Lead vacancies in crystals that contain oxygen: maximum shift of a host atom, outward shift of the neighbours and defect formation energy

The table below lists the maximum shift of a host atom, outward shift of the neighbours and defect formation energy of 9 lead vacancies in crystals that contain oxygen. I calculated all values with r2SCAN in the unnamed code.

```
crystal     crystal structure                                                               defect  max. shift of a host atom (Å)  mean outward shift of neighbours (Å)  defect formation energy (eV)
PbO2                     Pbcn                                         Pb vacancy, cell of 23 atoms                           0.27                                 0.047                          9.69
PbTiO3                   P4mm  Pb vacancy, +2% biaxial strain in the (001) plane, cell of 39 atoms                           0.17                                 0.080                          5.11
Ba3HfPb2O9             P4/mmm                                         Pb vacancy, cell of 29 atoms                           0.18                                 0.083                          9.05
Ti2SnPb3O9                 Cm                           Pb vacancy (3-fold site), cell of 44 atoms                           0.47                                 0.140                          4.50
CaRuPb2O6                 R-3                                         Pb vacancy, cell of 29 atoms                           0.20                                 0.158                          3.75
MoPbO4                 I4_1/a                                         Pb vacancy, cell of 23 atoms                           0.67                                 0.233                          5.86
ScTaPb2O6                Amm2                                         Pb vacancy, cell of 29 atoms                           0.68                                 0.237                          4.43
ScNbPb2O6                Amm2                                         Pb vacancy, cell of 29 atoms                           0.44                                 0.271                          5.09
CrPb2O5                  C2/m                           Pb vacancy (3-fold site), cell of 31 atoms                           0.91                                 0.421                          4.25
```

The outward shift of the neighbours ranges from 0.047 Å for the Pb vacancy in PbO2 up to 0.421 Å for the Pb vacancy in CrPb2O5. Crystals with a larger outward shift of the neighbours mostly have a larger maximum shift of a host atom as well. Among the exceptions I count the Pb vacancy in Ba3HfPb2O9 and the Pb vacancy in PbO2. Here the crystal with the larger outward shift of the neighbours, the Pb vacancy in Ba3HfPb2O9 (0.083 Å against 0.047 Å), has the smaller maximum shift of a host atom (0.18 Å against 0.27 Å).

For the defect energies, the defects are neutral and any atom added or removed is exchanged with its pure element.